# Calculated minimum direct gaps for crystals that contain silicon

We now look at 16 crystals that contain silicon. Their minimum direct gaps, as given below, come from LDA calculations carried out in GPAW. All structures had first been relaxed with r2SCAN, and the calculations were then done on those structures. Unlike the other columns, the mean atomic mass needs no calculation of the crystal. The formula fixes it.

| crystal | minimum direct gap (eV) | mean atomic mass (u) |
|---|---|---|
| Li2SiO3 (Cmc2_1) | 5.595 | 14.99 |
| SiO2 (P6_422) | 5.671 | 20.03 |
| SiO2 (P3_221) | 6.039 | 20.03 |
| SiC (P3m1) | 2.964 | 20.05 |
| MgSiO3 (C2/c) | 4.830 | 20.08 |
| Si3GeO8 (P3m1) | 4.710 | 23.74 |
| Al2SiGeO7 (Cm) | 3.599 | 24.24 |
| Mg2Si (antifluorite) | 1.797 | 25.56 |
| Si3SnO8 (C2/m) | 3.474 | 27.58 |
| ZrSi2GeO8 (P3m1) | 4.162 | 29.00 |
| Si9Ge (I-4) | 1.156 | 32.54 |
| HfSi2GeO8 (C2) | 4.477 | 36.27 |
| HfSi3Ge2N8 (C2) | 2.072 | 37.15 |
| Si2GePbO8 (C2) | 1.945 | 38.67 |
| Si5Sn (Imm2) | 0.500 | 43.19 |
| Hf2SiSnO8 (Pm) | 2.745 | 52.65 |

Crystals with a higher mean atomic mass mostly have a smaller minimum direct gap, although this is a tendency rather than a strict rule. Not every pair follows this. Although HfSi2GeO8 has a higher mean atomic mass than SiC (36.27 u against 20.05 u), its minimum direct gap is larger (4.477 eV against 2.964 eV). If we separate out the 11 crystals that contain oxygen, their minimum direct gap averages 4.295 eV. For the rest, the average is 1.698 eV.